This log entry collects the ionisation energy and mean nearest-neighbour distance of 10 sheets that contain selenium, calculated at the rev-vdW-DF2 level in VASP 6.6.1.

| crystal | form | ionisation energy (eV) | mean nearest-neighbour distance (Å) |
|---|---|---|---|
| SnSe | 3 layers | 4.552 | 2.759 |
| GeSnTeSe | 2 layers | 4.824 | 2.716 |
| ZrSe2 | 4 layers | 5.712 | 2.697 |
| GeSnSe2 | 2 layers | 4.874 | 2.644 |
| MoTeSe | single layer | 5.238 | 2.608 |
| Ge2SeS | 2 layers | 4.838 | 2.480 |
| W3Se4S2 | single layer | 5.471 | 2.469 |
| GaSe | turned 180°, Se over a hollow | 5.642 | 2.469 |
| MoSeS | single layer | 5.790 | 2.448 |
| CrAgP2Se6 | single layer | 5.596 | 2.327 |

Sorting by mean nearest-neighbour distance roughly reverses the order by ionisation energy, with a larger mean nearest-neighbour distance usually meaning a lower ionisation energy. An exception is ZrSe2 against Ge2SeS. Its mean nearest-neighbour distance is larger (2.697 Å against 2.480 Å), yet its ionisation energy is higher (5.712 eV against 4.838 eV).